Listed here are the maximum atomic spin moment and maximum gap near the Fermi level of 10 point defects in crystals that contain oxygen, each value calculated with PW91 in SIESTA. The structures used here were relaxed beforehand with PBEsol.

```
crystal,crystal structure,defect,max. spin moment of an atom (μB),max. gap near the Fermi level (eV)
CsInO2,P6_3/mmc,"In vacancy, cell of 31 atoms",0.49,2.1
LiSiBO4,I-4,"Si vacancy, cell of 34 atoms",0.82,5.2
Cr2O3,R-3c,"O interstitial, cell of 41 atoms",2.59,1.5
NiO,R-3m,"O interstitial, cell of 29 atoms",1.31,0.7
KCuO,I4/mmm,"Cu interstitial, cell of 37 atoms",0.40,0.5
Sc3BiO6,R3,"Sc vacancy (site 2 of 3), cell of 39 atoms",0.17,2.6
SiO2,P3_221,"N-doped, cell of 27 atoms",0.72,4.2
Ca3P2O8,R-3m,25% Si,0.26,5.5
ZrHfO4,P2_1,6.25% N,0.66,2.3
TiSi3O8,Immm,"P-doped, cell of 36 atoms",0.68,0.6
```

Knowing the maximum atomic spin moment of a crystal in this table tells little about its maximum gap near the Fermi level. The maximum gap near the Fermi level of Ca3P2O8 with 25% Si, 5.5 eV, is the largest in the table, and that of the Cu interstitial in KCuO, 0.5 eV, is the smallest.